# Elemental crystals: product of resistivity and mean free path and Drude plasma energy

For 6 elemental crystals we calculated the product of resistivity and mean free path and Drude plasma energy with r2SCAN, running VASP 6.6.1, and the results are summarised below. The crystal structures had been relaxed beforehand with PBE.

| crystal | structure | resistivity × mean free path (×10⁻¹⁶ Ω m²) | Drude plasma energy (eV) |
|---|---|---|---|
| Rh | fcc | 3.3 | 10.08 |
| Pt | fcc | 3.7 | 8.63 |
| Ni | fcc | 4.6 | 7.58 |
| Au | fcc | 8.6 | 9.03 |
| W | bcc | 9.2 | 7.34 |
| Rb | bcc | 25.6 | 3.88 |

The product of resistivity and mean free path ranges from 3.3 ×10⁻¹⁶ Ω m² for Rh to 25.6 ×10⁻¹⁶ Ω m² for Rb. Crystals with a larger product of resistivity and mean free path tend to have a lower Drude plasma energy. Compare Au and Pt: 8.6 ×10⁻¹⁶ Ω m² against 3.7 ×10⁻¹⁶ Ω m² for the product of resistivity and mean free path, but 9.03 eV against 8.63 eV for the Drude plasma energy, so the Drude plasma energy of Au is higher despite its larger product of resistivity and mean free path.